Band gap, ionisation energy and electron affinity of sheets that contain oxygen

The table below lists band gap, ionisation energy and electron affinity for 7 sheets that contain oxygen, calculated with HSE06 in VASP. Before the calculations, each structure was relaxed with rev-vdW-DF2.

| crystal | form | band gap (eV) | ionisation energy (eV) | electron affinity (eV) |
|---|---|---|---|---|
| ScHO2 | single layer | 5.27 | 6.197 | 0.93 |
| CrClO | 2 layers | 3.32 | 7.549 | 4.23 |
| NiH2O2 | 3 layers | 3.17 | 4.279 | 1.11 |
| SnO | 2 layers | 2.91 | 5.761 | 2.85 |
| TiGeO3 | single layer | 2.88 | 6.350 | 3.47 |
| NiO2 | 3 layers | 2.38 | 9.376 | 7.00 |
| MnH2O2 | single layer | 1.93 | 3.354 | 1.42 |

The largest electron affinity in the table belongs to NiO2 at 7.00 eV, the smallest to ScHO2 at 0.93 eV. Crystals with a higher ionisation energy mostly have a larger electron affinity as well. The tendency does not hold for ScHO2 and MnH2O2. With ionisation energy values of 6.197 eV and 3.354 eV, the electron affinity of ScHO2 is smaller: 0.93 eV against 1.42 eV. The 3 entries that contain hydrogen have an average electron affinity of 1.15 eV, compared with 4.39 eV for all other entries.